### Density, minimum optical phonon frequency, band gap and mean nearest-neighbour distance of crystals that contain zinc

Listed below are 13 crystals that contain zinc together with their density, minimum optical phonon frequency, band gap and mean nearest-neighbour distance. These values were obtained from calculations with PBEsol performed in the unnamed code.

```
crystal,density (g/cm³),min. optical phonon at Γ (cm⁻¹),band gap (eV),mean nearest-neighbour distance (Å)
Mg3Zn2S5 (I4/mmm),3.605,33.9,0.604,2.54
ZnCu2SiS4 (Pmn2_1),4.128,63.1,1.355,2.19
ZnS (P3m1),4.211,11.9,2.090,2.32
MgZnSe2 (P-4m2),4.250,69.0,1.757,2.49
Cu2ZnSnS4 (P-42m),4.700,68.7,0.000,2.30
ZnAg2SnS4 (Pmn2_1),4.928,31.0,0.252,2.37
Zn4CdSe4S (Imm2),5.265,43.5,1.061,2.43
Zn2Cu3S5 (I4/mmm),5.472,54.5,0.000,2.41
Sr2Zn3As2O2 (I4/mmm),5.972,55.0,0.648,2.38
BaZn2As2 (I4/mmm),6.272,67.5,0.000,2.72
ZnTe (P6_422),6.381,43.4,0.459,2.66
LaZnAuAs2 (P3m1),8.336,43.5,0.000,2.65
Zn2Bi (I4_1/amd),9.507,38.8,0.000,2.89
```

The minimum optical phonon frequency ranged from 11.9 cm⁻¹ for ZnS to 69.0 cm⁻¹ for MgZnSe2. For these crystals, the minimum optical phonon frequency was not a useful guide to the mean nearest-neighbour distance, as the two showed no clear relation. A mean minimum optical phonon frequency of 62.1 cm⁻¹ was found for the 3 crystals that contain copper, and one of 43.8 cm⁻¹ for the rest. PBEsol commonly yields band gaps smaller than the measured ones. Whether all of these crystals could be prepared was not shown by the calculations, and several existed only in theory.